### Volume per atom and net spin moment per atom across crystals that contain gadolinium

For 16 crystals that contain gadolinium I calculated the volume per atom and net spin moment per atom with PBE+U, using VASP 6.6.1, and collected the results in the table below. Only the mean atomic mass is not a result of the calculations, since it is just the formula weight divided by the number of atoms.

| crystal | volume per atom (Å³) | net moment per atom (μB) | mean atomic mass (u) |
|---|---|---|---|
| GdAl4Ga (P6_322) | 19.0 | 0.000 | 55.82 |
| GdAl7Au3 (R-3c) | 18.3 | 0.000 | 85.18 |
| SrGdBi3 (Pnna) | 33.8 | 0.000 | 174.36 |
| Gd2Ge2Pb (P4/mbm) | 24.9 | 0.000 | 133.39 |
| Gd2In5Au3 (P-4m2) | 24.9 | 0.000 | 147.95 |
| GdAl3B4O12 (R32) | 9.3 | 0.350 | 23.67 |
| Gd2MgCo6Ni3 (R3m) | 14.2 | 0.447 | 72.37 |
| GdAl3Ru (Pm-3m) | 18.1 | 0.471 | 67.85 |
| GdV6Sn4Pb2 (P6/mmm) | 19.3 | 0.534 | 104.01 |
| KGdW2O8 (C2/c) | 14.2 | 0.583 | 57.67 |
| CsGdMo2O8 (Pccm) | 17.2 | 0.583 | 50.84 |
| GdYNi7 (R-3m) | 14.2 | 0.641 | 73.00 |
| GdMnAgO4 (P4/nmm) | 12.7 | 1.429 | 54.86 |
| Gd3In2Pd6Sn3 (Pmmn) | 21.2 | 1.573 | 121.15 |
| SrEuGd4O8 (Pmc2_1) | 15.6 | 2.500 | 71.18 |
| Gd5Al2Ru3 (I2_13) | 23.0 | 3.598 | 114.34 |

Mean atomic mass and volume per atom broadly move in the same direction in this set: a higher mean atomic mass tends to come with a larger volume per atom. For GdYNi7 and GdAl4Ga, the mean atomic mass is 73.00 u and 55.82 u, and the volume per atom is 14.2 Å³ and 19.0 Å³. Here the crystal with the higher mean atomic mass has the smaller volume per atom, against the tendency. In this set, SrGdBi3 has the largest volume per atom, 33.8 Å³, and GdAl3B4O12 the smallest, 9.3 Å³.